**Calculated maximum shift of a host atom and density of states near the Fermi level for point defects in crystals that contain silicon**

VASP 6.6.1 was used to calculate the maximum shift of a host atom and density of states near the Fermi level of 14 point defects in crystals that contain silicon with r2SCAN, and the results were entered in the table.

| crystal | crystal structure | defect | max. shift of a host atom (Å) | DOS within 0.4 eV of the Fermi level (states/eV per atom) |
|---|---|---|---|---|
| TiIrSi2 | P2_1/m | Ir-on-Si antisite (6-fold site), cell of 32 atoms | 0.60 | 0.48 |
| TiNbMoSi6 | P2 | Nb-on-Ti antisite, cell of 36 atoms | 0.03 | 0.31 |
| HfTa2Si6 | C222 | Ta-on-Hf antisite, cell of 36 atoms | 0.03 | 0.25 |
| Hf3TaSi8 | C222 | Ta-on-Hf antisite (next to 4 Hf and 10 Si), cell of 24 atoms | 0.04 | 0.23 |
| CaSi2 | R-3m | Si vacancy (site 2 of 2), cell of 23 atoms | 0.14 | 0.23 |
| Ti3IrSi4 | Pm | Si-on-Ir antisite, cell of 32 atoms | 0.30 | 0.50 |
| NbSiC2 | R3m | O interstitial, cell of 29 atoms | 0.52 | 0.36 |
| HfSi | Pnma | Hf interstitial, cell of 33 atoms | 2.35 | 0.36 |
| WMoSi4 | P2_1/m | O interstitial, cell of 25 atoms | 0.30 | 0.14 |
| SrAuSi3 | I4mm | Sr vacancy, cell of 24 atoms | 0.09 | 0.31 |
| Si2Ge5Sn | P3m1 | Ge vacancy (next to 4 Si), cell of 31 atoms | 2.13 | 0.17 |
| PtSi | Pnma | Si-on-Pt antisite, cell of 32 atoms | 0.29 | 0.27 |
| Si3Ge3C2 | P3m1 | Si vacancy (site 1 of 3), cell of 31 atoms | 0.24 | 0.15 |
| SrAlSi | P-6m2 | Al-on-Si antisite, cell of 24 atoms | 0.03 | 0.35 |

The density of states near the Fermi level ranged from 0.14 states/eV per atom for the O interstitial in WMoSi4 to 0.50 states/eV per atom for the Si-on-Ir antisite in Ti3IrSi4. Sorting the crystals by maximum shift of a host atom left their values of density of states near the Fermi level without any clear pattern. A mean density of states near the Fermi level of 0.43 states/eV per atom was found for the 3 crystals that contain titanium, compared with 0.26 states/eV per atom for the remainder.